Calculated band gaps of crystals of space group P6_3/mmc that contain oxygen

Listed are 12 crystals of space group P6_3/mmc that contain oxygen together with their band gaps. The numbers come from calculations with PBEsol, run in GPAW. The geometries used here come from an earlier relaxation with PBE, not with the method that produced the tabulated values. Unlike the other columns, the mean atomic mass comes from the formula alone and needs no calculation.

```
crystal,band gap (eV),mean atomic mass (u)
GaAuO2,0.0,74.7
YAgO2,2.4,57.2
InNiO3,0.0,44.3
InFeO3,0.0,43.7
ScZn4InO7,1.1,41.0
SrTiO3,1.8,36.7
CuScO2,2.3,35.1
LiNbO2,1.6,33.0
ScGaO3,2.6,32.5
AlGaO3,2.5,28.9
SiO2,6.3,20.0
NaLiO,2.7,15.3
```

If you separate out the 3 crystals that contain indium, their mean band gap comes to 0.4 eV. The remaining crystals have a mean of 2.5 eV. Crystals with a higher mean atomic mass tend to have a smaller band gap, though the trend has exceptions. The trend does not hold for YAgO2 compared with ScZn4InO7. Although YAgO2 has the higher mean atomic mass, 57.2 u against 41.0 u, its band gap of 2.4 eV is larger than the 1.1 eV of ScZn4InO7.

With PBEsol, calculated band gaps usually come out too small compared with measurement.